# Computed effective electron mass, volume per atom, formation energy and minimum direct gap for crystals of four elements

Below are the effective electron mass, volume per atom, formation energy and minimum direct gap of 14 crystals of four elements. All values come from calculations with LDA in VASP.

| crystal | structure | electron mass (mₑ) | volume per atom (Å³) | formation energy (eV/atom) | minimum direct gap (eV) |
|---|---|---|---|---|---|
| BaTiV2O8 | I-4m2 | 1.09 | 13.03 | -2.7510 | 1.48 |
| MgSnBi2O6 | R3 | 0.85 | 12.83 | -2.0080 | 3.21 |
| HfSiSnO6 | P2 | 0.76 | 19.62 | -2.7149 | 3.46 |
| Mg2ZrGeO6 | R3 | 0.61 | 10.25 | -3.0013 | 4.21 |
| Y2HfSiO7 | Cm | 0.48 | 13.99 | -3.7304 | 4.74 |
| RbLiTa2O6 | Pmm2 | 0.46 | 12.50 | -2.9860 | 2.19 |
| Ba2Si2SnO8 | P4bm | 0.44 | 14.56 | -2.9765 | 3.03 |
| MgZn3Pb2Se6 | P31m | 0.38 | 26.53 | -0.5384 | 0.54 |
| LaAl2BiO6 | Imm2 | 0.34 | 10.54 | -3.1439 | 3.23 |
| B3SbAsP | Imm2 | 0.33 | 13.99 | 0.0619 | 0.50 |
| YTaGe2O6 | Fm-3m | 0.28 | 13.68 | -2.2163 | 1.37 |
| ZnAlInS4 | I-4 | 0.23 | 21.02 | -0.9156 | 2.17 |
| BaCaSn2O6 | Pm | 0.21 | 13.36 | -2.5451 | 1.60 |
| Zn3BeHg3S7 | R3m | 0.08 | 20.41 | -0.5864 | 0.30 |

Of all entries, B3SbAsP shows the highest formation energy and Y2HfSiO7 the lowest, with 0.0619 eV/atom and -3.7304 eV/atom respectively. In general, a higher formation energy goes with a smaller minimum direct gap in this table. An exception is MgSnBi2O6 against BaTiV2O8: MgSnBi2O6 has the higher formation energy of the two (-2.0080 eV/atom against -2.7510 eV/atom), yet its minimum direct gap of 3.21 eV is larger than that of BaTiV2O8 (1.48 eV). Of the entries, 10 contain oxygen, and their mean formation energy is -2.8073 eV/atom, compared with -0.4946 eV/atom for the remaining crystals. Although the formation energy of BaTiV2O8 (-2.7510 eV/atom) is close to that of HfSiSnO6 (-2.7149 eV/atom), the minimum direct gaps are clearly apart, 1.48 eV and 3.46 eV.